Here are the mean nearest-neighbour distance, band gap, energy above the bulk and ionisation energy for 11 sheets that contain iodine. All values were calculated with r2SCAN+D3(BJ), using VASP.

| crystal | form | mean nearest-neighbour distance (Å) | band gap (eV) | energy above the bulk (J/m²) | ionisation energy (eV) |
|---|---|---|---|---|---|
| Mg3ICl5 | single layer | 2.5389 | 5.86 | 0.16 | 7.52 |
| PbI2 | single layer | 3.2463 | 2.97 | 0.16 | 6.65 |
| YSbI6 | single layer | 3.0305 | 3.00 | 0.17 | 6.49 |
| BiI3 | single layer | 3.0939 | 2.92 | 0.17 | 6.76 |
| SbI3 | 2 layers | 3.0125 | 2.37 | 0.19 | 6.24 |
| SbAsI6 | single layer | 2.8969 | 2.28 | 0.19 | 6.23 |
| MgI2 | 4 layers | 2.9156 | 4.21 | 0.20 | 6.70 |
| HgI2 | 3 layers | 2.8275 | 1.73 | 0.21 | 6.28 |
| NbI2O | single layer | 2.3339 | 1.18 | 0.25 | 5.53 |
| BiIO | single layer | 2.6873 | 1.93 | 0.27 | 6.57 |
| BiSbS2I2 | 2 layers | 2.7432 | 1.94 | 0.39 | 5.88 |

As a rule, a larger band gap goes with a higher ionisation energy in this table, with some exceptions. SbI3 and BiIO go against this. The band gap of SbI3 is larger (2.37 eV against 1.93 eV), but its ionisation energy is lower than that of BiIO (6.24 eV against 6.57 eV). YSbI6 and BiI3 go against the tendency as well: YSbI6 has the larger band gap (3.00 eV against 2.92 eV), yet its ionisation energy of 6.49 eV is lower than the 6.76 eV of BiI3. The lowest ionisation energy belongs to NbI2O, at 5.53 eV. The highest belongs to Mg3ICl5, at 7.52 eV.